Using SIESTA 5.4.2 at the PBE level, we calculated the formation energy, mean nearest-neighbour distance and density of 16 crystals that contain antimony. The values are listed below. The mean atomic mass is determined by the formula and does not depend on the calculations.

```
crystal	structure	formation energy (eV/atom)	mean nearest-neighbour distance (Å)	density (g/cm³)	mean atomic mass (u)
LaCuSbO	P4/nmm	-1.6582	2.524	6.765	85.05
La4Sb3P	Pm-3m	-1.2827	3.222	5.909	118.99
NbSbF	R3m	-1.0296	2.509	6.161	77.89
La3Rh3Sn2Sb	Amm2	-0.8901	2.944	8.497	120.52
La2ZnNiSb4	P-4m2	-0.6873	2.948	7.261	111.12
Al4Ga2SbAs5	P3m1	-0.3756	2.521	4.092	61.98
InSbTe2Se	Pm	-0.2724	2.922	6.080	114.15
AlIn3Sb2As2	Pm	-0.2068	2.644	5.031	95.60
In8Sb3As5	Pm	-0.1806	2.723	5.308	103.65
AlGa5InSb7	R3m	-0.1596	2.712	5.085	95.91
Nb6BiSb	Pm-3	-0.0966	2.731	9.593	111.02
CuAuSnSb	P3m1	-0.0034	2.734	9.440	125.25
Ag3Sb	Cu3Au type	0.0372	3.048	9.229	111.34
Au5Sb	R32	0.0629	2.945	16.141	184.44
Hg3SbP	Pmm2	0.2374	2.768	8.830	150.90
Ta2Sb	P6_3/mmc	0.2980	2.818	13.808	161.22
```

Of the crystals in the table, La4Sb3P has the largest mean nearest-neighbour distance (3.222 Å) and NbSbF the smallest mean nearest-neighbour distance (2.509 Å). If the crystals are compared in pairs, the one with the larger mean nearest-neighbour distance usually also has the higher mean atomic mass. The trend does not hold everywhere. Compare La2ZnNiSb4 and CuAuSnSb, with a mean nearest-neighbour distance of 2.948 Å and 2.734 Å respectively. Although La2ZnNiSb4 has the larger mean nearest-neighbour distance, its mean atomic mass of 111.12 u is lower than the 125.25 u found for CuAuSnSb. The mean nearest-neighbour distance hardly distinguishes InSbTe2Se from Au5Sb, with 2.922 Å against 2.945 Å. The mean atomic mass, by contrast, is 114.15 u for InSbTe2Se and 184.44 u for Au5Sb. PBE usually gives volumes slightly larger than measured, and so densities slightly too low.